# Crystals that contain sulfur: calculated formation energy and mean nearest-neighbour distance

For 11 crystals that contain sulfur, the formation energy and mean nearest-neighbour distance given below were obtained from r2SCAN+D3(BJ) calculations performed in VASP.

| crystal | structure | formation energy (eV/atom) | mean nearest-neighbour distance (Å) |
|---|---|---|---|
| Hf2TiS6 | P-3m1 | -1.77 | 2.498 |
| TaNb3S8 | P-6m2 | -1.26 | 2.469 |
| HfMo3S8 | P-6m2 | -1.14 | 2.436 |
| Ta4Se5S3 | Cm | -1.06 | 2.513 |
| ZrTaW2Se5S3 | Pm | -0.94 | 2.494 |
| CdZnS2 | P3m1 | -0.88 | 2.374 |
| TaNbW2Se7S | Pm | -0.81 | 2.525 |
| In4SeS3 | P-6m2 | -0.72 | 2.552 |
| Al7GaTe3Se3S2 | Pm | -0.68 | 2.462 |
| TaReSn2S8 | Pmm2 | -0.49 | 2.459 |
| Sn5TeSe8S | P3m1 | -0.41 | 2.715 |

Among the entries, the largest mean nearest-neighbour distance belongs to Sn5TeSe8S, at 2.715 Å, and the smallest to CdZnS2, at 2.374 Å. No clear relation between formation energy and mean nearest-neighbour distance is apparent in this table.